### Computed values of bulk modulus, mean nearest-neighbour distance, formation energy and shear modulus for crystals of space group Immm

Listed here are the bulk modulus, mean nearest-neighbour distance, formation energy and shear modulus of 20 crystals of space group Immm, each value calculated with r2SCAN in the unnamed plane-wave code.

```
crystal	bulk modulus (GPa)	mean nearest-neighbour distance (Å)	formation energy (eV/atom)	shear modulus (GPa)
PdW2B2	311	2.0709	-0.1887	133.5
Ir3RuO8	296	1.9533	-1.0151	108.9
MoB4	287	1.8605	-0.1747	254.2
VPt2	269	2.6879	-0.5997	122.8
ZrHf2Si4SnO16	261	1.8400	-2.8876	137.5
Ni2Mo	256	2.5240	-0.0433	102.3
SiGeSn2O8	243	1.8571	-2.0101	126.7
Hf3TiO8	227	2.0149	-3.6303	108.9
Sc4AlN5	220	2.1755	-1.9712	164.9
Sc4GaN5	214	2.2024	-1.7575	146.7
VPd2	213	2.6802	-0.2796	81.4
Sc4InN5	207	2.2360	-1.7188	146.2
YSc2N3	194	2.2691	-2.0627	146.7
Al2InFe3Co6	185	2.4373	-0.2519	102.2
Lu2YN3	180	2.3739	-2.0368	144.7
InAs	71	2.8412	-0.1577	32.5
Al2Se3	60	2.5118	-0.8338	43.4
Sc2Se3	52	2.6874	-1.9585	35.1
In2Se3	42	2.7096	-0.5841	25.2
KAg2Cl3	34	2.7566	-1.1476	8.4
```

The shear modulus ranges from 8.4 GPa for KAg2Cl3 to 254.2 GPa for MoB4. I find that a higher shear modulus usually goes with a smaller mean nearest-neighbour distance here. The tendency does not hold for YSc2N3 and Ir3RuO8. The shear modulus of YSc2N3 is higher (146.7 GPa against 108.9 GPa), but its mean nearest-neighbour distance (2.2691 Å) is larger than that of Ir3RuO8 (1.9533 Å). In the series Sc4AlN5 164.9 GPa, Sc4GaN5 146.7 GPa, Sc4InN5 146.2 GPa, only one element changes, and the shear modulus decreases at every step. I split the table into the 3 crystals that contain selenium and the others. The mean shear modulus is 34.6 GPa for the first group and 121.7 GPa for the second. Not all of the crystals here are known to be makeable, and calculations of this kind do not decide it. Some exist only on paper.